Calculated elastic constant C44 and lattice parameter a of crystals with the Heusler structure

The table lists elastic constant C44 and lattice parameter a for 15 crystals with the Heusler structure. All values were obtained from PET-OMat-S calculations in UPET.

```
crystal  C44 (GPa)   a (Å)
Ac2ZnGe         24  7.7898
Zr2HfGa         52  6.9030
TbGaAg2         24  6.8450
NaLi2As         28  6.4334
TiAl2Ag         45  6.4001
LiPd2Sn         52  6.3497
Ta2CoW          95  6.3291
Al2AuPd         47  6.2702
AlOs2W         114  6.1691
AlRu2Mo         99  6.1090
LiGa2Ru         80  6.0688
Ga2CoCu         68  5.8937
TiZnNi2         89  5.8663
AlNi2Ge         65  5.8074
TiBeCo2        101  5.5834
```

The lattice parameter a barely separates Ta2CoW (6.3291 Å) from Al2AuPd (6.2702 Å), whereas the elastic constant C44 does (95 GPa versus 47 GPa). In general, elastic constant C44 falls as lattice parameter a rises in this set.

An exception is AlOs2W, whose lattice parameter a of 6.1691 Å exceeds that of AlNi2Ge (5.8074 Å), yet whose elastic constant C44 (114 GPa) is higher than that of AlNi2Ge (65 GPa). An additional deviation involves Ta2CoW and Ga2CoCu. Despite a larger lattice parameter a of 6.3291 Å against 5.8937 Å for Ga2CoCu, Ta2CoW has an elastic constant C44 of 95 GPa, which is higher than the value of 68 GPa for Ga2CoCu. Crystals that contain cobalt (3 in total) have a mean elastic constant C44 of 88 GPa, against 60 GPa for the others.